A table of formation energy, minimum optical phonon frequency and maximum zone-centre phonon frequency without LO shift for crystals that contain sulfur

We calculated the formation energy, minimum optical phonon frequency and maximum zone-centre phonon frequency without LO shift of 10 crystals that contain sulfur with MACE-MPA-0, using MACE, and list them in the table. The mean atomic mass needs no calculation of the crystal, since it follows from the formula alone.

| crystal | structure | formation energy (eV/atom) | mean atomic mass (u) | min. optical phonon at Γ (cm⁻¹) | max. phonon at Γ, no LO shift (cm⁻¹) |
|---|---|---|---|---|---|
| Hf3Sb2S3 | P-62m | -0.971 | 109.4 | 76.7 | 297.93 |
| GdSeS | P4/nmm | -1.706 | 89.4 | 64.4 | 229.65 |
| Zr2HfS6 | I4/mmm | -1.278 | 61.5 | 36.7 | 280.46 |
| Zn4Cd2Te3S3 | Cm | -0.560 | 80.4 | 30.6 | 268.34 |
| VSnS4 | Imma | -0.559 | 49.6 | -60.6 | 309.06 |
| CuPtS2 | P-3m1 | -0.063 | 80.7 | -64.6 | 238.28 |
| SiGeS2O2 | Cmmm | -0.981 | 32.8 | -82.2 | 750.61 |
| IrSO | Cmmm | -0.437 | 80.1 | -90.6 | 556.00 |
| SrSnS2 | Pmm2 | -1.283 | 67.6 | -96.8 | 203.34 |
| Pb2SO | Pmma | -0.671 | 115.6 | -187.8 | 277.93 |

In this table, the formation energy and the minimum optical phonon frequency show no clear relation to each other. The highest minimum optical phonon frequency belongs to Hf3Sb2S3 (76.7 cm⁻¹) and the lowest to Pb2SO (-187.8 cm⁻¹).

Negative values in the phonon table are how imaginary frequencies are written, so any structure whose row contains one is not stable in this form.